**Calculated densities of states near the Fermi level for crystals that contain boron**

Using Quantum ESPRESSO, the densities of states near the Fermi level of the 19 crystals that contain boron collected in this table were computed with rev-vdW-DF2. The column of mean atomic masses is derived from the formulas rather than computed.

| crystal | DOS within 0.2 eV of the Fermi level (states/eV per atom) | mean atomic mass (u) |
|---|---|---|
| GaB4As5 (R3m) | 0.07 | 48.76 |
| AlB3Sb2N2 (Pmm2) | 0.11 | 41.37 |
| SnB4C2 (R3m) | 0.16 | 26.57 |
| Al2B2PN3 (Pmm2) | 0.17 | 18.57 |
| BS (NiAs type) | 0.19 | 21.44 |
| AlB3As2N2 (P3m1) | 0.21 | 29.66 |
| BN (WC type) | 0.22 | 12.41 |
| BSbAsP (R3m) | 0.24 | 59.62 |
| AlBSbN (P3m1) | 0.26 | 43.39 |
| In2B2AsN3 (P-6m2) | 0.28 | 46.03 |
| B2PN (P-3m1) | 0.29 | 16.65 |
| AlBSbN (Cm) | 0.31 | 43.39 |
| GaBSbN (P3m1) | 0.34 | 54.08 |
| BSbN2 (Cmm2) | 0.37 | 40.15 |
| BSbN2 (Pmma) | 0.46 | 40.15 |
| Al2B2SbN3 (P-6m2) | 0.49 | 29.92 |
| NiBPN (P-6m2) | 0.53 | 28.62 |
| ScGaB2N4 (P3m1) | 0.60 | 24.04 |
| InBN2 (P3m1) | 0.63 | 38.41 |

Of all entries, GaB4As5 has the lowest density of states near the Fermi level at 0.07 states/eV per atom, whereas InBN2 reaches 0.63 states/eV per atom, the highest density of states near the Fermi level listed. For these entries, knowing the mean atomic mass does not allow the density of states near the Fermi level to be judged in any clear way. On average, crystals that contain nitrogen (15 of them) show a density of states near the Fermi level of 0.35 states/eV per atom, and the others one of 0.17 states/eV per atom. The crystals AlB3As2N2 and Al2B2SbN3 have almost the same mean atomic mass, 29.66 u and 29.92 u, but clearly different values of density of states near the Fermi level, 0.21 states/eV per atom and 0.49 states/eV per atom.